### Results for point defects in crystals that contain cadmium: maximum gap near the Fermi level and maximum atomic spin moment

The table below lists the maximum gap near the Fermi level and maximum atomic spin moment of 15 point defects in crystals that contain cadmium. All values were calculated with PBE in VASP.

```json
[
  {"crystal": "ZrCdB2O6", "crystal structure": "R-3", "defect": "Zn-doped, cell of 40 atoms", "max. gap near the Fermi level (eV)": 3.54, "max. spin moment of an atom (μB)": 0.117},
  {"crystal": "CdSnF6", "crystal structure": "R-3", "defect": "Al-doped, cell of 32 atoms", "max. gap near the Fermi level (eV)": 3.80, "max. spin moment of an atom (μB)": 0.142},
  {"crystal": "CdF2", "crystal structure": "–", "defect": "Cd vacancy, sheet, cell of 35 atoms", "max. gap near the Fermi level (eV)": 3.92, "max. spin moment of an atom (μB)": 0.144},
  {"crystal": "CdCl2", "crystal structure": "–", "defect": "Cd vacancy, sheet, cell of 35 atoms", "max. gap near the Fermi level (eV)": 3.89, "max. spin moment of an atom (μB)": 0.171},
  {"crystal": "MgCdC2O6", "crystal structure": "R-3", "defect": "Al-doped, cell of 40 atoms", "max. gap near the Fermi level (eV)": 3.10, "max. spin moment of an atom (μB)": 0.203},
  {"crystal": "CdZnS2", "crystal structure": "P-4m2", "defect": "Bi-doped, −1.5% biaxial strain in the (001) plane, cell of 32 atoms", "max. gap near the Fermi level (eV)": 1.42, "max. spin moment of an atom (μB)": 0.227},
  {"crystal": "Mg3Zn2CdO6", "crystal structure": "P3m1", "defect": "Mg vacancy (site 1 of 3), cell of 35 atoms", "max. gap near the Fermi level (eV)": 0.81, "max. spin moment of an atom (μB)": 0.358},
  {"crystal": "ZnCdGeSnO6", "crystal structure": "R3", "defect": "Ge vacancy, cell of 39 atoms", "max. gap near the Fermi level (eV)": 0.92, "max. spin moment of an atom (μB)": 0.448},
  {"crystal": "Zn4CdS5", "crystal structure": "R3m", "defect": "20% N", "max. gap near the Fermi level (eV)": 0.45, "max. spin moment of an atom (μB)": 0.504},
  {"crystal": "Mg2ZnCdO4", "crystal structure": "Pm", "defect": "Cu-doped, cell of 32 atoms", "max. gap near the Fermi level (eV)": 0.23, "max. spin moment of an atom (μB)": 0.583},
  {"crystal": "CaCdH4O4", "crystal structure": "–", "defect": "H vacancy (site 2 of 2), sheet, cell of 19 atoms", "max. gap near the Fermi level (eV)": 2.35, "max. spin moment of an atom (μB)": 0.594},
  {"crystal": "MgCdSn2O6", "crystal structure": "R3", "defect": "V-doped, cell of 40 atoms", "max. gap near the Fermi level (eV)": 1.81, "max. spin moment of an atom (μB)": 0.874},
  {"crystal": "ZnCdTe2", "crystal structure": "P3m1", "defect": "Mn-doped, cell of 36 atoms", "max. gap near the Fermi level (eV)": 0.62, "max. spin moment of an atom (μB)": 4.220},
  {"crystal": "Mg2ZnCdS4", "crystal structure": "I-42m", "defect": "Mn-doped, +1.2% biaxial strain in the (001) plane, cell of 32 atoms", "max. gap near the Fermi level (eV)": 1.62, "max. spin moment of an atom (μB)": 4.238},
  {"crystal": "CdS", "crystal structure": "I-4m2", "defect": "25% Mn, +2% biaxial strain in the (001) plane", "max. gap near the Fermi level (eV)": 0.46, "max. spin moment of an atom (μB)": 4.250}
]
```

At the upper end of the maximum gap near the Fermi level values is the Cd vacancy in CdF2, with 3.92 eV. At the lower end is Cu-doped Mg2ZnCdO4, with 0.23 eV. In most cases, a larger maximum atomic spin moment goes together with a smaller maximum gap near the Fermi level.

Compare Mn-doped Mg2ZnCdS4 and Zn4CdS5 with 20% N: the maximum atomic spin moment is larger for Mn-doped Mg2ZnCdS4 (4.238 μB as opposed to 0.504 μB), yet the maximum gap near the Fermi level of Mn-doped Mg2ZnCdS4 is larger, at 1.62 eV against 0.45 eV. Of the crystals in the table, 7 contain zinc. Their mean maximum gap near the Fermi level is 0.87 eV, while the remaining crystals average 2.86 eV. The maximum atomic spin moment of Cu-doped Mg2ZnCdO4 (0.583 μB) is close to that of the H vacancy in CaCdH4O4 (0.594 μB), but the maximum gap near the Fermi level is clearly different, at 0.23 eV against 2.35 eV.